The following density, volume per atom and minimum direct gap values were obtained from SIESTA 5.4.2 calculations with PBE. The set comprised 7 crystals that contain indium. No calculation was needed for the mean atomic mass, which followed from the formula.

```
crystal	mean atomic mass (u)	density (g/cm³)	volume per atom (Å³)	minimum direct gap (eV)
ScAl2InO6 (R3)	31.0	5.0	10.337	3.21
ScAlIn2O6 (R3)	39.8	5.6	11.692	2.26
Sc2AlIn2N5 (Cm)	41.7	5.9	11.671	1.91
AlInAs2 (P-4m2)	72.9	4.6	26.594	0.57
Al3Ga2In2Sb7 (I-4m2)	93.0	4.8	32.230	0.21
Ga2In3BN6 (P3m1)	48.2	6.1	13.160	0.20
AlGa4InAs6 (Cm)	72.5	4.8	24.980	0.17
```

As a rule, where the volume per atom was larger, the mean atomic mass was higher too. The trend did not hold for ScAlIn2O6 compared with Sc2AlIn2N5. Although ScAlIn2O6 had the larger volume per atom (11.692 Å³ versus 11.671 Å³), its mean atomic mass (39.8 u) was lower than that of Sc2AlIn2N5 (41.7 u). The upper end of the volume per atom range was 32.230 Å³, for Al3Ga2In2Sb7. The lower end was 10.337 Å³, for ScAl2InO6.